**Crystals of space group P3m1 that contain fluorine: lattice parameter c, minimum direct gap and formation energy**

Below you'll find 6 crystals of space group P3m1 that contain fluorine with their lattice parameter c, minimum direct gap and formation energy. These are calculated values. The method was WC, run in SIESTA 5.4.2. Unlike the other columns, the mean atomic mass is fixed by the formula.

```
crystal   c (Å)  minimum direct gap (eV)  mean atomic mass (u)  formation energy (eV/atom)
CsKHfF6    4.79                     7.46                  51.6                      -3.693
CsHfTlF6   4.79                     5.93                  70.0                      -3.412
CsRbHfF6   4.82                     7.51                  56.8                      -3.708
AlCuNF     5.56                     1.34                  30.9                      -1.385
ScCuNF     5.58                     1.42                  35.4                      -1.577
CuBiNF     6.76                     0.78                  76.4                      -0.248
```

Ranking by minimum direct gap gives the sequence by formation energy reversed, all the way through. For the 3 crystals that contain nitrogen, I get a mean minimum direct gap of 1.18 eV. The remaining ones give 6.97 eV.